### A data brief on crystals of space group P3m1: minimum direct gaps

The table below gives the minimum direct gaps of 16 crystals of space group P3m1, calculated with LDA in CP2K 2026.2. All geometries had been relaxed with PBE prior to the calculations reported here. Unlike the other columns, the mean atomic mass is taken from the formula, not calculated.

| crystal | minimum direct gap (eV) | mean atomic mass (u) |
|---|---|---|
| GaAl3N4 | 3.2 | 25.8 |
| Si3SnC4 | 2.6 | 31.4 |
| Si7SnC8 | 2.6 | 25.7 |
| AlGa2P3 | 1.5 | 43.2 |
| Al3InP4 | 1.5 | 40.0 |
| SiPbC2 | 1.0 | 64.8 |
| MgCdSe2 | 1.0 | 73.7 |
| YGaP2 | 0.8 | 55.1 |
| AlGa4InN6 | 0.8 | 42.1 |
| InAlN2 | 0.7 | 42.5 |
| Mg3Zn2CdO6 | 0.7 | 34.3 |
| SiGe | 0.6 | 50.4 |
| Al3SbAsP | 0.5 | 51.4 |
| ZnCd2SeS2 | 0.4 | 72.2 |
| Zn2TeSe | 0.3 | 84.3 |
| AlIn2AsP2 | 0.2 | 65.6 |

On the whole, the minimum direct gap and the mean atomic mass move in opposite directions: a larger minimum direct gap mostly goes with a lower mean atomic mass. Compare MgCdSe2 with SiGe: the minimum direct gap is 1.0 eV for MgCdSe2 and 0.6 eV for SiGe, so MgCdSe2 has the larger minimum direct gap. Its mean atomic mass, however, is higher, 73.7 u against 50.4 u.

The calculations do not settle whether these crystals can all be made, and some are purely hypothetical.